### Calculated formation energy and lattice parameter c of crystals with the wurtzite structure

The following table gathers calculated formation energy and lattice parameter c for 6 crystals with the wurtzite structure. The calculations were performed in GPAW at the SCAN level.

```
crystal  formation energy (eV/atom)  c (Å)
SiC                          −0.303  5.054
GaN                          −0.568  5.226
InN                          −0.075  5.711
SiGe                          0.044  6.451
GaAs                         −0.370  6.594
LiCl                         −2.087  6.215
```

Within this table, the formation energy and the lattice parameter c show no clear relation to one another. No crystal in the table exceeds SiGe in formation energy (0.044 eV/atom), and none falls below LiCl (−2.087 eV/atom).